# Crystals of space group P4/mmm, computed volume per atom and net spin moment per atom

Below are volume per atom and net spin moment per atom of 9 crystals of space group P4/mmm. The values come from r2SCAN calculations run in VASP. Mean atomic mass follows directly from composition and needs no calculation.

```
crystal     mean atomic mass (u)  volume per atom (Å³)  net moment per atom (μB)
K2MgNiF6                    27.5                12.672                      0.20
BaSrRu2O6                   52.3                12.613                      0.42
Fe13Co3                     56.4                11.511                      2.49
Fe6NiPt                     73.6                12.293                      2.32
Fe6CoPt                     73.6                12.251                      2.42
CoPd                        82.7                13.154                      1.20
MnCoPd6                     94.0                14.567                      1.03
Al6CoPtIr4                  98.7                13.287                      0.04
FeAgPt2                    138.5                15.134                      1.05
```

Volume per atom is largest for FeAgPt2, at 15.134 Å³, and smallest for Fe13Co3, at 11.511 Å³. Volume per atom and mean atomic mass tend to rise together: where volume per atom is larger, mean atomic mass is usually higher. K2MgNiF6 and Fe6CoPt break the pattern. Volume per atom: 12.672 Å³ for K2MgNiF6, 12.251 Å³ for Fe6CoPt. Mean atomic mass: 27.5 u for K2MgNiF6, 73.6 u for Fe6CoPt, so the mean atomic mass of K2MgNiF6 is lower.